For 9 crystals of space group C2/m, the shear modulus, transverse speed of sound and volume per atom given below were obtained from PET-MAD-S 1.6 calculations performed in UPET 0.3.1.

| crystal | shear modulus (GPa) | transverse speed of sound (km/s) | volume per atom (Å³) |
|---|---|---|---|
| Sc2AlGa3In2N8 | 117 | 4.2 | 10.468 |
| ZrTaN2 | 181 | 4.0 | 11.251 |
| ZrTa5C6 | 147 | 3.4 | 11.400 |
| YScAlN3 | 68 | 3.7 | 11.573 |
| SrW2O6 | 49 | 2.6 | 13.975 |
| HfTa3C2 | 119 | 2.9 | 14.284 |
| Na3ClF2 | 17 | 2.6 | 15.433 |
| Sr3PbF8 | 33 | 2.5 | 16.494 |
| Y2AlGe2Sn | 41 | 2.6 | 21.925 |

ZrTaN2 has the highest shear modulus in the table (181 GPa), and Na3ClF2 the lowest shear modulus (17 GPa). A higher shear modulus generally goes with a higher transverse speed of sound in this set. ZrTa5C6 and Sc2AlGa3In2N8 depart from this tendency. ZrTa5C6 has the higher shear modulus (147 GPa against 117 GPa), yet its transverse speed of sound (3.4 km/s) is lower than that of Sc2AlGa3In2N8 (4.2 km/s). The mean shear modulus is 149 GPa among the 3 crystals that contain tantalum and 54 GPa among the remainder. With almost equal shear modulus, 117 GPa for Sc2AlGa3In2N8 and 119 GPa for HfTa3C2, the two crystals still differ markedly in transverse speed of sound, at 4.2 km/s and 2.9 km/s.